This table covers 9 films that contain iodine. Their ionisation energy, minimum direct gap, electron affinity and mean nearest-neighbour distance come from PBEsol calculations run in the unnamed code.

```
crystal            crystal structure                     film  ionisation energy (eV)  minimum direct gap (eV)  electron affinity (eV)  mean nearest-neighbour distance (Å)
AgIO4(001)                    I4_1/a                    5.8 Å                   6.983                      0.8                   6.777                                 1.88
Cs2PtI2Br4(110)                    –    8 Å, I at the surface                   5.644                      0.9                   4.755                                 2.77
NaInI2(010)                        –  12 Å, Na at the surface                   4.110                      1.4                   2.750                                 3.17
AlGaAg2As2I2(100)                 C2                    6.1 Å                   4.826                      1.4                   3.674                                 2.52
InTlI2(010)                        –  12 Å, Tl at the surface                   4.180                      1.5                   2.899                                 3.23
CuAgI2(11-20)                   P3m1                    8.6 Å                   5.021                      1.6                   3.470                                 2.58
SrBiIO2(100)                    Cmcm                   11.7 Å                   6.014                      1.6                   4.420                                 2.44
CuI(110)                 zinc blende                    8.4 Å                   4.635                      1.7                   2.921                                 2.51
Na3I2Br(11-20)                 P-6m2                    6.5 Å                   5.909                      3.5                   2.384                                 2.95
```

In most pairs, the crystal with the larger electron affinity has the smaller mean nearest-neighbour distance. Compare Cs2PtI2Br4(110) with CuI(110): the electron affinity is 4.755 eV against 2.921 eV, while the mean nearest-neighbour distance is 2.77 Å against 2.51 Å, so Cs2PtI2Br4(110) has the larger mean nearest-neighbour distance despite the larger electron affinity. InTlI2(010) and Na3I2Br(11-20) form a further exception. The electron affinity of InTlI2(010), 2.899 eV, is larger than the 2.384 eV of Na3I2Br(11-20), but its mean nearest-neighbour distance, 3.23 Å, is larger than the 2.95 Å of Na3I2Br(11-20). Of all entries, InTlI2(010) reaches the largest mean nearest-neighbour distance (3.23 Å) and AgIO4(001) the smallest (1.88 Å).